This table holds surface energy, work function and density of states near the Fermi level for 11 films with (11-20) faces. The calculations used PBEsol as implemented in VASP.

```
crystal	crystal structure	film	surface energy (J/m²)	work function (eV)	DOS within 0.2 eV of the Fermi level (states/eV per atom)
MoP(11-20)	P6_3/mmc	6.4 Å	2.4	4.6	0.871
Ti2InC(11-20)	P6_3/mmc	4.7 Å	2.4	3.8	0.859
Ta2AsP(11-20)	P-6m2	5.0 Å	2.3	4.5	0.562
Mn2Co2SiGe(11-20)	P-6m2	4.0 Å	2.1	4.7	0.974
Al3Ni(11-20)	R-3m	8.5 Å	1.4	4.2	0.439
Lu2BiP(11-20)	R-3m	6.0 Å	1.3	4.1	0.563
CoAgSi4(11-20)	R-3m	3.8 Å	1.3	4.8	0.596
SrGaCu2(11-20)	R-3m	4.2 Å	1.0	3.3	0.840
Si6SnC(11-20)	R3m	11.2 Å	0.9	4.2	0.258
Si3Ge3C2(11-20)	P3m1	5.0 Å	0.8	4.8	0.413
Sb(11-20)	R-3m	8.7 Å	0.5	4.3	0.240
```

Mn2Co2SiGe(11-20) has the highest density of states near the Fermi level, at 0.974 states/eV per atom. Sb(11-20) has the lowest density of states near the Fermi level, at 0.240 states/eV per atom. The surface energy and the density of states near the Fermi level mostly go together: a higher surface energy usually means a higher density of states near the Fermi level.

The trend fails for Ta2AsP(11-20) and SrGaCu2(11-20). Ta2AsP(11-20) has the higher surface energy of the two, 2.3 J/m² against 1.0 J/m². Still, its density of states near the Fermi level is lower, at 0.562 states/eV per atom against 0.840 states/eV per atom. A further case is Ti2InC(11-20) against Mn2Co2SiGe(11-20). With 2.4 J/m², Ti2InC(11-20)'s surface energy is higher than the 2.1 J/m² of Mn2Co2SiGe(11-20). Even so, Ti2InC(11-20)'s density of states near the Fermi level of 0.859 states/eV per atom is lower than the 0.974 states/eV per atom of Mn2Co2SiGe(11-20).